### Calculated band gaps for crystals of space group Cm that contain oxygen

Calculations with HSEsol in VASP 6.6.1 gave the band gaps of 10 crystals of space group Cm that contain oxygen, which are collected in the table. Structural relaxation had been carried out earlier with PBE, not with the method of these calculations. Mean atomic masses follow from the formulas alone and are not part of the computed results.

| crystal | band gap (eV) | mean atomic mass (u) |
|---|---|---|
| Ti3GeO8 | 4.210 | 28.69 |
| Al2GaInO6 | 4.191 | 33.45 |
| HfGeSn2O8 | 3.492 | 51.38 |
| HfIn2GeO7 | 3.886 | 53.89 |
| La3YO6 | 5.344 | 60.16 |
| Hf3GeO8 | 4.612 | 61.34 |
| Ti2SnPb3O9 | 3.337 | 65.34 |
| Zr2TiPb3O9 | 4.110 | 66.39 |
| La3LuO6 | 5.315 | 68.77 |
| Ba4Cu2Se3O3 | 0.724 | 80.11 |

In this table the mean atomic mass and the band gap show no clear relation. Of all entries, La3YO6 has the largest band gap (5.344 eV) and Ba4Cu2Se3O3 the smallest (0.724 eV).